## Calculated mean nearest-neighbour distance and surface energy for films with (001) faces

Using UPET 0.3.1 with PET-OMat-S, the mean nearest-neighbour distance and surface energy were calculated for 9 films with (001) faces, and the results are collected in the table below.

```
crystal        crystal structure    film  mean nearest-neighbour distance (Å)  surface energy (J/m²)
TiN(001)               rock salt   6.3 Å                                 2.07                  1.091
NiSi(001)                   Pnma  14.0 Å                                 2.28                  1.810
AlCo(001)                  P2_13   9.2 Å                                 2.38                  1.969
CuSe2(001)                  Pa-3   9.1 Å                                 2.43                  0.141
Fe(001)                      bcc  12.6 Å                                 2.45                  2.666
WSiGe(001)                  Cmcm   7.0 Å                                 2.58                  1.696
Ta3SiGe5(001)                 C2  13.4 Å                                 2.63                  1.411
HfGe2(001)                  Cmcm   9.4 Å                                 2.66                  1.169
Ta(001)                      bcc   8.2 Å                                 2.78                  2.496
```

For this set of crystals, the mean nearest-neighbour distance does not follow the surface energy in any obvious way. Fe(001) has the highest surface energy in the table (2.666 J/m²), while the lowest surface energy belongs to CuSe2(001) (0.141 J/m²).